**Computed minimum direct gaps of crystals that contain caesium**

Using HSE06@PBE in GPAW, we calculated the minimum direct gaps of 10 crystals that contain caesium, which the table below summarizes. The geometries entering these calculations had been relaxed with r2SCAN. The mean atomic mass follows from the formula alone and does not depend on the calculations. Some of these crystals exist only on paper, and calculations of this kind cannot show whether all of them can be made.

```
crystal     structure  minimum direct gap (eV)  mean atomic mass (u)
Cs2RbBiF6       Fm-3m                     6.29                  67.4
Cs2NaLaCl6     P4/mmm                     5.36                  64.0
Cs3BiCl6        Fm-3m                     4.88                  82.0
Cs3AuS       P6_3/mmc                     2.72                 125.6
Cs3PtF5        P4/mbm                     4.93                  76.5
Cs4As3Cl3          Cm                     1.03                  86.3
CsPbI2Br         Pmmm                     2.92                 134.8
CsRbSr2Cl6       Amm2                     6.62                  60.6
CsGeIBr2         Amm2                     1.31                  98.4
CsLiZnF4       P4/mmm                     7.47                  40.2
```

The minimum direct gap spans from 1.03 eV for Cs4As3Cl3 to 7.47 eV for CsLiZnF4. A higher mean atomic mass is, in most cases, accompanied by a smaller minimum direct gap. CsPbI2Br departs from this trend. Its mean atomic mass is higher than that of Cs4As3Cl3 (134.8 u against 86.3 u), yet its minimum direct gap is larger (2.92 eV against 1.03 eV). The 3 crystals that contain fluorine have a mean minimum direct gap of 6.23 eV, compared with 3.55 eV for the others.